This table lists the effective electron mass and refractive index of 8 crystals that contain tellurium, calculated with r2SCAN+D4 in the unnamed plane-wave code.

| crystal | electron mass (mₑ) | long-wavelength refractive index |
|---|---|---|
| AlAgSiTe4 (I-4) | 0.46 | 2.93 |
| AlGaTe5 (I-4) | 0.43 | 3.43 |
| MgZnCd2Te4 (Pm) | 0.13 | 2.60 |
| AlGaTeS2 (Cc) | 0.40 | 2.37 |
| Zn2AlCuTe4 (I-42m) | 0.13 | 2.87 |
| Al2TeS2 (I4_1md) | 0.46 | 2.27 |
| AlAgSiTe2Se2 (C2) | 0.59 | 2.71 |
| MgZnAlCuTe4 (I-4) | 0.16 | 2.70 |

A similar refractive index does not imply a similar effective electron mass: AlAgSiTe2Se2 (2.71, 0.59 mₑ) and MgZnAlCuTe4 (2.70, 0.16 mₑ) are an example. Within the present data, the refractive index gives little indication of the effective electron mass. For the 3 crystals that contain zinc, the effective electron mass averages 0.14 mₑ. The other crystals average 0.47 mₑ.